For this screening we calculated the surface energy, maximum atomic spin moment and density of states near the Fermi level of 6 films that contain silicon using PBEsol as implemented in VASP 6.6.1, and the results are collected in the table.

\begin{tabular}{lrrrrr}
\hline
crystal & crystal structure & film & surface energy (J/m²) & max. spin moment of an atom (μB) & DOS within 0.2 eV of the Fermi level (states/eV per atom) \\
\hline
SmRuSi(100) & P4/nmm & 4.2 Å & 1.539 & 5.5 & 3.761 \\
Mn2SiGe(100) & P2\_1 & 4.6 Å & 1.847 & 2.8 & 0.679 \\
MnSi(001) & P2\_13 & 6.7 Å & 2.470 & 2.7 & 0.602 \\
Fe2SiGe(010) & Pmn2\_1 & 16.5 Å & 2.272 & 2.1 & 0.782 \\
LaMnSi(100) & P4/nmm & 8.0 Å & 1.319 & 1.3 & 0.960 \\
HfCoSi(110) & half-Heusler & 10.1 Å & 1.925 & 0.0 & 0.894 \\
\hline
\end{tabular}

MnSi(001) stands out with the highest surface energy in the table (2.470 J/m²), and LaMnSi(100) has the lowest surface energy (1.319 J/m²). On the whole, the density of states near the Fermi level and the surface energy run against each other: where the density of states near the Fermi level is higher, the surface energy tends to be lower. Not every crystal fits, though. SmRuSi(100) has a density of states near the Fermi level of 3.761 states/eV per atom against 0.960 states/eV per atom for LaMnSi(100), but its surface energy, at 1.539 J/m², is higher than the 1.319 J/m² of LaMnSi(100).